Each row of the table is one of 15 crystals that contain indium, and the columns give the volume per atom, formation energy and longitudinal speed of sound. These numbers were not measured but calculated, with PBE in the unnamed plane-wave code. Keep in mind that densities from PBE are usually slightly too low, because the volumes it gives are slightly larger than measured.

| crystal | structure | volume per atom (Å³) | formation energy (eV/atom) | longitudinal speed of sound (km/s) |
|---|---|---|---|---|
| In3AsN2 | I-4m2 | 19.881 | 0.16 | 4.44 |
| InAg3 | Cu3Au type | 19.006 | -0.03 | 3.34 |
| ZrIn3N4 | Pm-3m | 13.175 | -0.04 | 5.67 |
| InSb | wurtzite | 36.528 | -0.11 | 3.38 |
| AlGaIn2Sb4 | Cm | 33.140 | -0.13 | 3.76 |
| In6SbAs5 | Pm | 30.706 | -0.21 | 3.81 |
| AlInSbP | Cm | 27.961 | -0.23 | 4.63 |
| AlIn2N3 | Cm | 14.038 | -0.33 | 6.30 |
| GaInS2 | P4/mmm | 20.889 | -0.39 | 4.33 |
| Y2AlIn5 | I4/mmm | 24.238 | -0.40 | 3.69 |
| GaInS3 | R3c | 20.796 | -0.50 | 4.53 |
| YSc2In2N5 | Immm | 12.799 | -0.91 | 7.13 |
| GaInO3 | C2/m | 12.841 | -1.70 | 5.83 |
| In2PO5 | P-1 | 13.130 | -1.83 | 5.07 |
| TaInO3 | R32 | 15.264 | -2.05 | 4.32 |

The crystal with the highest longitudinal speed of sound is YSc2In2N5 (7.13 km/s), and the one with the lowest longitudinal speed of sound is InAg3 (3.34 km/s). There is a tendency in the table: where the longitudinal speed of sound is higher, the volume per atom is usually smaller. It is a tendency, not a strict law, so some crystals may not follow it. One exception is given by AlInSbP and InAg3, with values of longitudinal speed of sound of 4.63 km/s and 3.34 km/s and values of volume per atom of 27.961 Å³ and 19.006 Å³. Here the crystal with the higher longitudinal speed of sound, AlInSbP, has the larger volume per atom.